### Calculated electron affinity, minimum direct gap and ionisation energy of films with (100) faces

This table holds calculated electron affinity, minimum direct gap and ionisation energy for 12 films with (100) faces. The calculations were done in VASP 6.6.1 at the HSE06+D3(BJ) level. The crystal structures had been relaxed with PBEsol before these calculations.

| crystal | crystal structure | film | electron affinity (eV) | minimum direct gap (eV) | ionisation energy (eV) |
|---|---|---|---|---|---|
| KZnBi(100) | P4/nmm | 4.7 Å | 2.53 | 0.51 | 3.009 |
| KCdSb(100) | P4/nmm | 11.9 Å | 2.87 | 0.79 | 3.657 |
| Al4GaSb5(100) | Imm2 | 8.7 Å | 3.95 | 1.29 | 5.222 |
| GaInSb2(100) | Pmn2_1 | 6.7 Å | 4.18 | 1.53 | 5.269 |
| Al5Sb2P3(100) | I-4m2 | 8.1 Å | 4.08 | 1.62 | 5.358 |
| AgP2(100) | P2_1/c | 11.3 Å | 2.60 | 1.76 | 4.360 |
| In3SbP2(100) | I-4m2 | 4.3 Å | 3.31 | 1.79 | 5.103 |
| Al5As4P(100) | Imm2 | 8.0 Å | 4.05 | 1.91 | 5.932 |
| GaInSeS(100) | Pmn2_1 | 7.7 Å | 4.32 | 1.96 | 6.193 |
| ZnCd4Se2S3(100) | Imm2 | 6.2 Å | 3.68 | 2.75 | 6.432 |
| Ga3InO6(100) | – | 12 Å, In at the surface | 3.99 | 3.75 | 7.732 |
| Ga2O3(100) | – | 12 Å, Ga at the surface | 4.22 | 4.05 | 8.269 |

The largest minimum direct gap in the table belongs to Ga2O3(100), at 4.05 eV. The smallest belongs to KZnBi(100), at 0.51 eV. Crystals with a larger minimum direct gap mostly have a higher ionisation energy as well. The tendency does not hold for AgP2(100) and Al4GaSb5(100). With 1.76 eV against 1.29 eV, AgP2(100) has the larger minimum direct gap, but with 4.360 eV against 5.222 eV, its ionisation energy is lower. If we separate the 5 crystals that contain antimony from the rest, their mean minimum direct gap is 1.40 eV, against 2.38 eV for the rest.